## Calculated basal-plane product of resistivity and mean free path, basal-plane Drude plasma energy and formation energy of crystals that contain scandium

Listed are 12 crystals that contain scandium together with their basal-plane product of resistivity and mean free path, basal-plane Drude plasma energy and formation energy. The numbers come from calculations with r2SCAN, run in the unnamed code.

| crystal | structure | basal-plane product of resistivity and mean free path (×10⁻¹⁶ Ω m²) | basal-plane Drude plasma energy (eV) | formation energy (eV/atom) |
|---|---|---|---|---|
| Sc2GeTe | R-3m | 59.81 | 2.18 | -1.203 |
| ScIrSi3 | I4mm | 20.16 | 4.17 | -0.662 |
| ScHfSn | P4/nmm | 18.44 | 3.22 | -0.570 |
| Sc2PC2 | I4/mmm | 17.92 | 4.03 | -0.595 |
| Sc2TeSe | R-3m | 16.95 | 3.45 | -1.572 |
| Sc2AsO | R-3m | 15.67 | 3.89 | -2.156 |
| Sc2SeS | R-3m | 14.15 | 4.33 | -2.006 |
| Sc2GaCu | P4/mmm | 11.68 | 4.49 | -0.494 |
| Sc3AlCu2 | P4/mmm | 11.22 | 4.51 | -0.366 |
| ScHfN2 | R-3m | 10.53 | 6.75 | -2.120 |
| ScTiN2 | R-3m | 9.67 | 5.77 | -2.079 |
| ScVN2 | R-3m | 9.61 | 4.52 | -1.676 |

Of all entries, ScHfN2 has the highest basal-plane Drude plasma energy (6.75 eV) and Sc2GeTe has the lowest basal-plane Drude plasma energy (2.18 eV). Looking down the table, you will see that a lower basal-plane Drude plasma energy mostly comes with a larger basal-plane product of resistivity and mean free path, although not in every case. ScIrSi3 runs against this trend. Its basal-plane product of resistivity and mean free path is larger than that of Sc2TeSe (20.16 ×10⁻¹⁶ Ω m² against 16.95 ×10⁻¹⁶ Ω m²), yet its basal-plane Drude plasma energy is higher (4.17 eV against 3.45 eV).